Calculated effective electron mass, Young's modulus and Poisson's ratio of crystals that contain gallium

The table below lists the effective electron mass, Young's modulus and Poisson's ratio of 9 crystals that contain gallium, all calculated with HSE06 in the unnamed plane-wave code.

```
crystal,electron mass (mₑ),Young's modulus (GPa),Poisson's ratio
ZnGa2CdCu2S6 (P1),0.19,82.5,0.309
Ca2GaAgSe4 (I-42m),0.22,20.1,0.417
LiGaSe2 (I-42d),0.26,50.8,0.285
GdGa3O6 (R3),0.30,194.9,0.323
AgGaS2 (P3m1),0.34,45.2,0.404
LaGa2Ag3O6 (C2/m),0.40,106.4,0.356
Gd3GaO6 (R3),0.42,154.7,0.323
YGaCO (P6_3mc),0.58,250.2,0.239
TaNbGa2O8 (P2),1.01,237.4,0.321
```

The effective electron mass ranges from 0.19 mₑ for ZnGa2CdCu2S6 up to 1.01 mₑ for TaNbGa2O8. There is a tendency for the Young's modulus and the effective electron mass to rise together: crystals with a higher Young's modulus usually have a larger effective electron mass. One exception: ZnGa2CdCu2S6 has a higher Young's modulus than AgGaS2 (82.5 GPa against 45.2 GPa), while its effective electron mass is smaller (0.19 mₑ against 0.34 mₑ). GdGa3O6 and LaGa2Ag3O6 also go against the tendency. Although GdGa3O6 has the higher Young's modulus (194.9 GPa compared with 106.4 GPa), its effective electron mass (0.30 mₑ) is smaller than that of LaGa2Ag3O6 (0.40 mₑ).